# Crystals of space group I4/mmm that contain platinum and their Fermi velocity and c-axis phonon-limited resistivity at 300 K

Here are 14 crystals of space group I4/mmm that contain platinum. The columns show Fermi velocity and c-axis phonon-limited resistivity at 300 K. These are calculated values. The method is PBEsol, and the program is the unnamed code.

| crystal | mean Fermi velocity (×10⁵ m/s) | c-axis phonon-limited resistivity at 300 K (μΩ cm) |
|---|---|---|
| Pt2Sn | 10.5 | 4 |
| Ag3Pt | 9.0 | 2 |
| Ta2PtRu | 5.7 | 23 |
| PtRhRu2 | 5.0 | 7 |
| PtRhIr2 | 4.5 | 7 |
| PtRh3 | 4.1 | 6 |
| Pt2Rh | 3.7 | 10 |
| AuPt2 | 3.6 | 11 |
| CuPt2 | 3.5 | 12 |
| PdPt2 | 3.4 | 9 |
| AgPt2 | 3.3 | 21 |
| PdPt3 | 3.3 | 13 |
| Pd3Pt | 2.7 | 13 |
| CuPt3 | 2.6 | 27 |

The top value of the c-axis phonon-limited resistivity at 300 K belongs to CuPt3: 27 μΩ cm. The bottom value belongs to Ag3Pt: 2 μΩ cm. The c-axis phonon-limited resistivity at 300 K and the Fermi velocity tend to move in opposite directions. A higher c-axis phonon-limited resistivity at 300 K usually comes with a lower Fermi velocity. An exception is Ta2PtRu compared with PdPt2. Its c-axis phonon-limited resistivity at 300 K is higher: 23 μΩ cm versus 9 μΩ cm. Its Fermi velocity is higher: 5.7 ×10⁵ m/s versus 3.4 ×10⁵ m/s. One element moves down its group in CuPt2 12 μΩ cm, AgPt2 21 μΩ cm, AuPt2 11 μΩ cm. The c-axis phonon-limited resistivity at 300 K rises at some steps and falls at others.